**Results for crystals of space group P6_3/mmc: mean nearest-neighbour distance, longitudinal speed of sound and Young's modulus**

Below are 9 crystals of space group P6_3/mmc with their mean nearest-neighbour distance, longitudinal speed of sound and Young's modulus, each calculated in UPET using PET-OMAD-S.

| crystal | mean nearest-neighbour distance (Å) | longitudinal speed of sound (km/s) | Young's modulus (GPa) |
|---|---|---|---|
| GaInO3 | 1.99 | 6.48 | 199.05 |
| LiCdSn | 2.93 | 3.43 | 39.22 |
| K3Bi | 3.57 | 2.47 | 15.61 |
| KO | 2.12 | 4.52 | 37.13 |
| Ta3SiC2 | 2.27 | 5.41 | 283.20 |
| GaInSe3 | 2.59 | 3.81 | 44.46 |
| GaInS3 | 2.45 | 4.96 | 67.77 |
| LiAlGa | 2.66 | 4.55 | 40.78 |
| BaAgBi | 3.11 | 2.90 | 55.99 |

The Young's modulus is highest for Ta3SiC2, at 283.20 GPa, and lowest for K3Bi, at 15.61 GPa. Crystals with a higher Young's modulus tend to have a higher longitudinal speed of sound as well.

Compare BaAgBi with KO: the Young's modulus of BaAgBi is higher at 55.99 GPa (against 37.13 GPa), but its longitudinal speed of sound of 2.90 km/s is lower than the 4.52 km/s of KO. The Young's modulus declines through the series GaInO3 199.05 GPa, GaInS3 67.77 GPa, GaInSe3 44.46 GPa, one group step at a time.